The table below lists the density, volume per atom, density of states near the Fermi level and formation energy of 7 crystals that contain tungsten. All values were calculated with PBEsol using VASP.

| crystal | density (g/cm³) | volume per atom (Å³) | DOS within 0.2 eV of the Fermi level (states/eV per atom) | formation energy (eV/atom) |
|---|---|---|---|---|
| FeCo3Cu3W (P-4m2) | 11.114 | 11.3 | 0.957 | 0.160 |
| AlWMo (I4mm) | 11.087 | 15.3 | 0.766 | -0.064 |
| NbWSi3Ge (Amm2) | 8.419 | 14.3 | 0.265 | -0.423 |
| Al2W (antifluorite) | 7.125 | 18.5 | 1.134 | 0.729 |
| W2C (CdI2 type) | 16.980 | 12.4 | 0.466 | -0.013 |
| CrW2MoC4 (Pmm2) | 11.955 | 9.8 | 0.219 | -0.153 |
| W2Mo3 (I4/mmm) | 14.054 | 15.5 | 0.550 | -0.010 |

Among the crystals in the table, Al2W has the highest density of states near the Fermi level (1.134 states/eV per atom), and CrW2MoC4 has the lowest density of states near the Fermi level (0.219 states/eV per atom). If we compare the formation energy with the density of states near the Fermi level, we see a general tendency for a higher formation energy to come with a higher density of states near the Fermi level. The tendency is not without exceptions. Compare W2C with AlWMo: the formation energy of W2C, -0.013 eV/atom, is higher than the -0.064 eV/atom of AlWMo, and yet the density of states near the Fermi level of W2C, 0.466 states/eV per atom, is lower than that of AlWMo, 0.766 states/eV per atom.